Band gaps for a set of crystals that contain gallium

For 10 crystals that contain gallium, the band gaps were calculated with PBE using GPAW. The values are given below. Structural relaxation was done separately with PBEsol, and the relaxed structures were used as input. No calculation is needed for the mean atomic mass, which is fixed by the formula of each crystal.

```
crystal	mean atomic mass (u)	band gap (eV)
GaInSb2 (Pmn2_1)	107	0.000
Ga2InSbN2 (Imm2)	67	0.000
GaFe2Co (Heusler)	60	0.000
Cr3Ga (Pm-3n)	56	0.000
Ga3In5 (Pmmm)	98	0.000
AlGaIn6N8 (P3m1)	56	0.382
Sc2GaN3 (I4/mmm)	34	0.426
Sc2GaInN4 (P3m1)	41	1.542
Al2GaP3 (P3m1)	36	1.570
AlGa5P6 (Cm)	47	1.620
```

When only the 3 crystals that contain aluminium are considered, the mean band gap is 1.191 eV. The rest average 0.281 eV. A higher mean atomic mass mostly goes together with a smaller band gap in this table. An exception is found for AlGa5P6 and Sc2GaN3: AlGa5P6 has the higher mean atomic mass of the two (47 u against 34 u), yet its band gap is larger (1.620 eV against 0.426 eV).